### The effective electron mass and formation energy of crystals of three elements

Listed below are the effective electron mass and formation energy of 7 crystals of three elements, each of them calculated at the PBEsol level with the unnamed plane-wave code.

\begin{tabular}{lrr}
\hline
crystal & electron mass (mₑ) & formation energy (eV/atom) \\
\hline
NaSbTe2 (P3m1) & 0.2 & -0.2735 \\
AlIn3N4 (Pm) & 0.1 & -0.3153 \\
BeCuN (P2\_1/c) & 0.5 & -0.3817 \\
BaHgSe2 (R-3m) & 0.3 & -1.0479 \\
Na3Ag2Cl5 (Immm) & 0.3 & -1.2802 \\
HfGeO4 (P6\_3mc) & 0.7 & -2.4388 \\
YAlO3 (cubic perovskite) & 0.4 & -3.2960 \\
\hline
\end{tabular}

The effective electron mass and the formation energy tend to run in opposite directions here: a larger effective electron mass usually goes together with a lower formation energy. The comparison between BeCuN and Na3Ag2Cl5 does not fit this picture. The effective electron mass of BeCuN is 0.5 mₑ, larger than the 0.3 mₑ of Na3Ag2Cl5, but the formation energy of BeCuN is higher, at -0.3817 eV/atom compared with -1.2802 eV/atom. Within this set, NaSbTe2 has the highest formation energy, at -0.2735 eV/atom, whereas YAlO3 has the lowest formation energy, at -3.2960 eV/atom.